**Films that contain aluminium: calculated electron affinity and band gap**

Using GPAW with PBEsol, electron affinity and band gap were calculated for 10 films that contain aluminium. The table gives the results.

```
crystal            crystal structure                    film  electron affinity (eV)  band gap (eV)
AlN(11-20)                  wurtzite                   7.8 Å                   2.960            2.8
ScAl2B3N6(11-20)                   –  8 Å, Sc at the surface                   1.291            1.9
AlCdAsSe(11-20)                  R3m                   8.2 Å                   3.960            1.7
AlGa5P6(010)                      Cm                  17.3 Å                   4.358            1.0
Al6As5P(010)                      Cm                  12.0 Å                   4.464            0.9
AlAs(110)                zinc blende                  10.1 Å                   4.664            0.7
Al2Ga4Sb3As3(010)                 Cm                  12.5 Å                   4.166            0.6
Al3Sb2P(110)                       –  13 Å, P at the surface                   4.433            0.5
AlIn3N4(11-20)                  P3m1                   5.1 Å                   4.717            0.5
AlIn2Cu3O6(100)                 C2/m                   7.0 Å                   5.486            0.2
```

The band gap ranges from 0.2 eV for AlIn2Cu3O6(100) to 2.8 eV for AlN(11-20). Sorting by band gap puts the crystals roughly, but not strictly, in order of falling electron affinity. Al6As5P(010) and Al2Ga4Sb3As3(010) go against this: Al6As5P(010) has the larger band gap (0.9 eV against 0.6 eV), yet its electron affinity is larger, 4.464 eV against 4.166 eV. Splitting the table, the 3 crystals that contain nitrogen give a mean band gap of 1.7 eV, and the remaining ones 0.8 eV.